Maximum shift of a host atom, outward shift of the neighbours and defect formation energy for a set of point defects in crystals that contain tungsten

Calculated maximum shift of a host atom, outward shift of the neighbours and defect formation energy are given for 18 point defects in crystals that contain tungsten. The calculations used MACE-MPA-0 and were run in MACE.

| crystal | crystal structure | defect | max. shift of a host atom (Å) | mean outward shift of neighbours (Å) | defect formation energy (eV) |
|---|---|---|---|---|---|
| TaAl10W | P312 | Ta-on-Al antisite (site 2 of 5), cell of 36 atoms | 0.04 | 0.015 | -0.48 |
| TiTaWC3 | Imm2 | C vacancy (site 3 of 3), cell of 29 atoms | 0.12 | 0.087 | -0.16 |
| WSiC2 | P3m1 | Si-on-W antisite (site 2 of 2), −0.5% biaxial strain in the (0001) plane, cell of 32 atoms | 0.29 | -0.126 | -0.05 |
| WMoN2 | P-6m2 | W vacancy, cell of 35 atoms | 0.08 | 0.028 | 0.08 |
| Al4W | Cm | W-on-Al antisite (site 6 of 7), cell of 30 atoms | 0.23 | -0.031 | 0.79 |
| NbWCN | Pmm2 | C-on-N antisite, cell of 32 atoms | 0.02 | -0.001 | 1.06 |
| WTe2 | – | Te vacancy, sheet, cell of 35 atoms | 0.38 | -0.211 | 1.54 |
| WC | WC type | C vacancy, −3% biaxial strain in the (0001) plane, cell of 35 atoms | 0.02 | 0.001 | 1.58 |
| AgW3 | P2/m | Ag-on-W antisite (site 2 of 2), cell of 24 atoms | 0.10 | 0.018 | 1.77 |
| NbCrW2P2 | P4mm | Cr-on-P antisite (next to 1 Nb, 8 P and 5 W), cell of 24 atoms | 0.21 | -0.013 | 1.79 |
| TaWMo2N4 | P3m1 | N vacancy (next to 1 Mo and 3 Ta), cell of 31 atoms | 0.24 | -0.154 | 1.89 |
| TaW2MoSi8 | P2/m | Si vacancy (next to 1 Mo, 5 Si, 2 Ta and 2 W), cell of 23 atoms | 0.11 | -0.018 | 2.01 |
| NbWSe2S2 | – | Se vacancy (next to 2 Nb and 1 W), sheet, cell of 35 atoms | 0.17 | 0.128 | 2.20 |
| WMoSi2Ge2 | Amm2 | Mo vacancy, cell of 35 atoms | 0.16 | -0.033 | 2.33 |
| WMoSi3Ge | P4mm | W-on-Si antisite (next to 4 Ge, 4 Mo, 1 Si and 1 W), cell of 24 atoms | 0.04 | 0.009 | 2.88 |
| W4MoSi10 | Immm | W vacancy (site 1 of 2), cell of 29 atoms | 0.04 | -0.033 | 3.06 |
| Ti3Al2W3C4 | P-3m1 | W vacancy (3-fold site), cell of 47 atoms | 0.06 | -0.043 | 3.46 |
| WMoSi4 | P4/mmm | Si-on-Mo antisite, cell of 24 atoms | 0.05 | 0.042 | 4.85 |

No clear dependence of the defect formation energy on the maximum shift of a host atom can be read from the table.

All defects are treated as neutral, with energies for atoms exchanged with the pure elements.